The table lists the substitution energy, density of states near the Fermi level and change in volume per atom of 12 point defects in crystals that contain carbon, all calculated with PBEsol in Quantum ESPRESSO 7.5.

```
crystal      crystal structure                      defect  substitution energy (eV)  DOS within 0.4 eV of the Fermi level (states/eV per atom)  change in volume (%)
Ti2C                  I4_1/amd   P-doped, cell of 24 atoms                       0.7                                                       0.59                 3.858
Si3Ge2Sn2C3               P3m1   P-doped, cell of 30 atoms                      −0.2                                                       0.12                 3.762
Hf5C2N3                   R-3m   P-doped, cell of 30 atoms                       3.0                                                       0.24                 3.307
Hf2Nb2CN3                   Pm  Bi-doped, cell of 32 atoms                       6.6                                                       0.27                 3.297
TiTaC2                    R-3m   P-doped, cell of 28 atoms                       1.4                                                       0.31                 3.268
TaC                  rock salt   P-doped, cell of 32 atoms                       1.8                                                       0.30                 2.900
Hf4C3N                    Cmmm   S-doped, cell of 32 atoms                       1.9                                                       0.20                 2.684
W2Si3C5                    R3m  In-doped, cell of 40 atoms                       3.2                                                       0.30                 2.329
LaC2                    I4/mmm   B-doped, cell of 24 atoms                       0.8                                                       0.31                 1.210
ScTaCO                   P-6m2   B-doped, cell of 32 atoms                       1.4                                                       0.23                 0.837
Zr2CN                   P4/mmm  Hf-doped, cell of 32 atoms                      −0.1                                                       0.24                −0.217
Ti4C3                     R-3m  Zn-doped, cell of 28 atoms                       2.0                                                       0.54                −0.605
```

The highest substitution energy belongs to Bi-doped Hf2Nb2CN3 (6.6 eV) and the lowest to P-doped Si3Ge2Sn2C3 (−0.2 eV). The density of states near the Fermi level does not follow the substitution energy in any clear way here. Among the crystals, 3 contain hafnium. Their substitution energy averages 3.8 eV, while that of the others averages 1.2 eV. Each defect is neutral, and its energy assumes that atoms are exchanged with the pure elements.